Unnamed-code calculations with r2SCAN give the lattice parameter a and minimum optical phonon frequency of the 6 crystals of space group P6_3mc that contain nitrogen listed here.

| crystal | a (Å) | min. optical phonon at Γ (cm⁻¹) |
|---|---|---|
| Al2BN3 | 2.9497 | 124.1 |
| Al2GaN3 | 3.1310 | 92.6 |
| ScAl2N3 | 3.2326 | 76.2 |
| Al2InN3 | 3.2379 | 61.2 |
| H4NF | 4.4319 | 55.4 |
| CuCSN | 3.7890 | 26.5 |

Among these crystals, Al2BN3 shows the highest minimum optical phonon frequency and CuCSN the lowest, with 124.1 cm⁻¹ and 26.5 cm⁻¹. Where the minimum optical phonon frequency is higher, the lattice parameter a is usually smaller. The trend does not hold for H4NF and CuCSN: with a higher minimum optical phonon frequency (55.4 cm⁻¹ against 26.5 cm⁻¹), H4NF has a larger lattice parameter a (4.4319 Å against 3.7890 Å).